**Calculated longitudinal speed of sound and birefringence for crystals of space group R3**

Here are 7 crystals of space group R3 with their longitudinal speed of sound and birefringence, calculated with PBEsol using the unnamed code.

```
crystal	longitudinal speed of sound (km/s)	birefringence, extraordinary less ordinary index
AlGa5N6	7.70	0.0383
MgHfAl2O6	7.33	-0.0497
TiZn2GeO6	7.55	-0.0513
Sc2GaInO6	7.28	-0.0580
Y3InO6	6.35	-0.0649
Hf3Si3N8	5.84	-0.0678
Mg2HfTiO6	6.86	-0.2098
```

AlGa5N6 has the highest birefringence in the table, at 0.0383, and Mg2HfTiO6 the lowest, at -0.2098. Broadly speaking, a crystal with a higher birefringence also has a higher longitudinal speed of sound, but the pattern is not strict. MgHfAl2O6 and TiZn2GeO6 go the other way. The birefringence is -0.0497 for MgHfAl2O6 and -0.0513 for TiZn2GeO6, so higher for MgHfAl2O6, but the longitudinal speed of sound of MgHfAl2O6 is lower, 7.33 km/s against 7.55 km/s. Taking the 3 crystals that contain hafnium, the mean birefringence is -0.1091, against -0.0340 for the rest.